### Minimum direct gaps of crystals of space group P3m1

For 12 crystals of space group P3m1, the table gives the minimum direct gaps. These are calculated values, obtained with PBE+D3(BJ) in CP2K. The atomic positions and cell shapes come from an earlier relaxation with PBE. Note the difference in origin: the mean atomic mass follows from the formula, while the other values were calculated. These calculations say nothing about whether each crystal can be made. Several are known only on paper.

```
crystal     minimum direct gap (eV)  mean atomic mass (u)
SiC                           3.046                  20.0
Al2AsP                        1.782                  40.0
Al3As2P                       2.098                  43.6
AlGa2P3                       1.438                  43.2
Zn2CdSe3                      0.665                  80.0
Mg6SeS5                       2.656                  32.1
Cd8Te3SeS4                    0.162                  93.1
AlGa2As3                      0.483                  65.2
Mg8Te3SeS4                    1.642                  49.0
MgZnO2                        1.531                  30.4
AlGa2N3                       2.192                  34.7
Mg3TeSeS                      1.258                  51.9
```

On the whole, the minimum direct gap is smaller where the mean atomic mass is higher, although this is a tendency and not a strict rule. One exception: Al3As2P has a higher mean atomic mass than MgZnO2 (43.6 u against 30.4 u), while its minimum direct gap is larger (2.098 eV against 1.531 eV). Averaged over the 3 crystals that contain tellurium, the minimum direct gap is 1.021 eV, compared with 1.766 eV for the remaining crystals. The minimum direct gap is largest for SiC, at 3.046 eV, and smallest for Cd8Te3SeS4, at 0.162 eV.